## Computed formation energy, longitudinal speed of sound and Debye temperature for a set of crystals that contain cadmium

The table lists 11 crystals that contain cadmium with their formation energy, longitudinal speed of sound and Debye temperature, calculated with LDA in SIESTA. Values of mean atomic mass follow directly from the chemical formula.

| crystal | structure | formation energy (eV/atom) | longitudinal speed of sound (km/s) | elastic Debye temperature (K) | mean atomic mass (u) |
|---|---|---|---|---|---|
| ZnCdHgTe3 | P3m1 | −0.1718 | 3.4 | 169.7 | 126.9 |
| AlCdAgHgTe4 | I-4 | −0.2284 | 3.4 | 166.9 | 119.8 |
| MgCd2HgTe4 | I-4 | −0.3742 | 3.2 | 152.3 | 120.0 |
| ZnCdHgSe3 | P3m1 | −0.3896 | 3.6 | 163.6 | 102.5 |
| ZnCd2Hg2Se5 | Imm2 | −0.4007 | 3.5 | 161.3 | 108.6 |
| CdHgSeS | P3m1 | −0.4416 | 3.4 | 149.5 | 106.0 |
| ZnCd2Se3 | P3m1 | −0.4829 | 3.9 | 192.0 | 87.9 |
| ZnCd3Se4 | Cm | −0.5242 | 3.9 | 196.4 | 89.8 |
| Cd4TeSeS2 | I-42m | −0.5313 | 3.8 | 187.9 | 90.0 |
| ZnCdHgS3 | P3m1 | −0.6936 | 4.1 | 195.8 | 79.1 |
| Cd2HgF6 | P-3m1 | −2.2832 | 4.8 | 297.3 | 59.9 |

A tendency is seen for the longitudinal speed of sound to be lower in crystals whose mean atomic mass is higher. ZnCdHgTe3 and MgCd2HgTe4 run against this. ZnCdHgTe3 has the higher mean atomic mass (126.9 u against 120.0 u), but its longitudinal speed of sound, 3.4 km/s, is higher than the 3.2 km/s of MgCd2HgTe4. Of all entries, the longitudinal speed of sound is highest for Cd2HgF6, at 4.8 km/s, and lowest for MgCd2HgTe4, at 3.2 km/s. In the series ZnCdHgS3 4.1 km/s, ZnCdHgSe3 3.6 km/s, ZnCdHgTe3 3.4 km/s, one element is replaced by the next one down its group, and the longitudinal speed of sound falls at each step. Split by whether they contain tellurium, the crystals give mean longitudinal speeds of sound of 3.5 km/s (4 crystals) and 3.9 km/s (the rest).